We calculated the formation energy, Poisson's ratio and bulk modulus of 9 crystals that contain platinum with SevenNet-l3i5+D3(BJ). The calculations were run in SevenNet, and the results are collected in the table below.

| crystal | structure | formation energy (eV/atom) | Poisson's ratio | bulk modulus (GPa) |
|---|---|---|---|---|
| Pt2SnS6 | P-31m | -0.4672 | 0.289 | 41.7 |
| PtSnSe2S2 | Pm | -0.4253 | 0.289 | 44.4 |
| Hf3PtS8 | P2/m | -1.3515 | 0.285 | 47.4 |
| HfPtS4 | P2/m | -1.0315 | 0.294 | 54.9 |
| TiPtSe2S2 | Pm | -0.8292 | 0.330 | 55.8 |
| TiPtS4 | P2/m | -0.9150 | 0.304 | 61.6 |
| Zr2NiPtGe2 | P-4m2 | -0.8844 | 0.374 | 151.3 |
| Hf2NiPtGe2 | P-4m2 | -0.8683 | 0.371 | 165.2 |
| Ti2NiPtGe2 | P-4m2 | -0.8086 | 0.368 | 170.6 |

Of the crystals listed, Ti2NiPtGe2 has the highest bulk modulus, at 170.6 GPa, and Pt2SnS6 has the lowest bulk modulus, at 41.7 GPa. The bulk modulus and the Poisson's ratio tend to go together here. Where the bulk modulus is higher, the Poisson's ratio is mostly higher as well. Ti2NiPtGe2 and Zr2NiPtGe2 show an exception. The bulk modulus is higher for Ti2NiPtGe2 (170.6 GPa, against 151.3 GPa for Zr2NiPtGe2), yet the Poisson's ratio of Ti2NiPtGe2 is lower: 0.368 against 0.374.